Calculated values of density and volume per atom across crystals that contain chlorine

The table below lists the density and volume per atom of 10 crystals that contain chlorine, calculated with SevenNet-0 in SevenNet 0.13.0. Note on the mean atomic mass: it follows from the composition and is not an output of the calculations.

| crystal | structure | density (g/cm³) | volume per atom (Å³) | mean atomic mass (u) |
|---|---|---|---|---|
| RbKAl2Cl8 | Cmmm | 2.331 | 27.4 | 39 |
| Na3BrCl2 | I4/mmm | 2.476 | 24.6 | 37 |
| FeCl3 | ReO3 type | 2.620 | 25.7 | 41 |
| Cs5RbCl6 | P-3m1 | 3.143 | 42.4 | 80 |
| TiHClO | Pmm2 | 3.152 | 13.2 | 25 |
| CsLaCl4 | R-3m | 3.308 | 34.6 | 69 |
| Cs2HgPdICl5 | I4mm | 4.165 | 35.0 | 88 |
| Y4Br3ClO4 | I4mm | 4.182 | 23.0 | 58 |
| InAgPCl | P-6m2 | 4.524 | 26.5 | 72 |
| Na2Hf3Cl8 | R-3m | 4.761 | 23.2 | 67 |

As a rule, though not in every case, the mean atomic mass is higher where the volume per atom is larger. For RbKAl2Cl8 and Na2Hf3Cl8 the pattern is reversed: RbKAl2Cl8 has the larger volume per atom (27.4 Å³ vs 23.2 Å³) but the lower mean atomic mass (39 u vs 67 u). Na3BrCl2 and Y4Br3ClO4 provide a further counter-example. The volume per atom is larger for Na3BrCl2 than for Y4Br3ClO4, at 24.6 Å³ and 23.0 Å³ respectively, whereas the mean atomic mass of Na3BrCl2 (37 u) is lower than that of Y4Br3ClO4 (58 u). Of the crystals listed, Cs5RbCl6 has the largest volume per atom (42.4 Å³) and TiHClO the smallest (13.2 Å³). Averaged over the 3 crystals that contain caesium, the volume per atom is 37.3 Å³. The remaining crystals average 23.4 Å³.